Distance to the site's neighbours, maximum gap near the Fermi level and maximum atomic spin moment in a set of bismuth-doped crystals

For 6 bismuth-doped crystals, the table lists the distance to the site's neighbours, maximum gap near the Fermi level and maximum atomic spin moment as computed with r2SCAN+D4. I ran all calculations in the unnamed code.

```
crystal      crystal structure                             defect  mean distance to neighbours (Å)  max. gap near the Fermi level (eV)  max. spin moment of an atom (μB)
CdCuAgSiTe4                I-4         Bi-doped, cell of 40 atoms                             2.95                               0.584                             0.087
ZnAg2SiTe4                 I-4         Bi-doped, cell of 40 atoms                             2.94                               0.824                             0.111
SiS2                     I-42d         Bi-doped, cell of 48 atoms                             2.58                               1.725                             0.137
SbS2                         –  Bi-doped, sheet, cell of 30 atoms                             2.93                               0.964                             0.246
MgSe               zinc blende         Bi-doped, cell of 54 atoms                             2.80                               1.882                             0.323
Ga2TeSe2                I4_1md         Bi-doped, cell of 30 atoms                             2.71                               0.817                             0.359
```

Bi-doped CdCuAgSiTe4 shows the largest distance to the site's neighbours in the table, 2.95 Å, while Bi-doped SiS2 shows the smallest, 2.58 Å. In general, the maximum atomic spin moment is smaller where the distance to the site's neighbours is larger, although the trend is not strict. An exception: Bi-doped MgSe has a larger distance to the site's neighbours than Bi-doped SiS2 (2.80 Å against 2.58 Å), yet its maximum atomic spin moment of 0.323 μB is larger than the 0.137 μB of Bi-doped SiS2. For Bi-doped ZnAg2SiTe4 and Bi-doped SbS2, the maximum atomic spin moments (0.111 μB and 0.246 μB) differ clearly, although the distances to the site's neighbours (2.94 Å and 2.93 Å) are nearly the same.